### Calculated work function and density of states near the Fermi level for films that contain lithium

Below you will find 11 films that contain lithium with their work function and density of states near the Fermi level, all of them computed with PBEsol in VASP.

```
crystal          crystal structure                     film  work function (eV)  DOS within 0.2 eV of the Fermi level (states/eV per atom)
Li2Hf3Ru5(110)                   –  11 Å, Li at the surface                 3.9                                                      0.739
LiGa2Ir(110)               Heusler                    6.4 Å                 4.4                                                      0.369
Li5Mg(11-20)                 P-6m2                    9.2 Å                 3.0                                                      0.569
Li2InNi(110)                 F-43m                    6.5 Å                 3.7                                                      0.586
Li2TlCd(110)                 F-43m                    7.1 Å                 4.0                                                      0.394
LiAg(110)                        –  11 Å, Li at the surface                 3.5                                                      0.307
Li4NiPdAs4(100)               C2/m                    6.3 Å                 3.3                                                      0.206
Li3Ag2(11-20)                    –   8 Å, Ag at the surface                 4.1                                                      0.339
Li2LaAu9(0001)                   –   7 Å, Li at the surface                 4.6                                                      0.372
LiLa2(10-10)                     –  10 Å, Li at the surface                 3.2                                                      1.261
LiBi(110)                   P4/mmm                   21.3 Å                 3.8                                                      0.284
```

In this table, the work function and the density of states near the Fermi level are not related in any clear way. The work function ranges from 3.0 eV for Li5Mg(11-20) to 4.6 eV for Li2LaAu9(0001).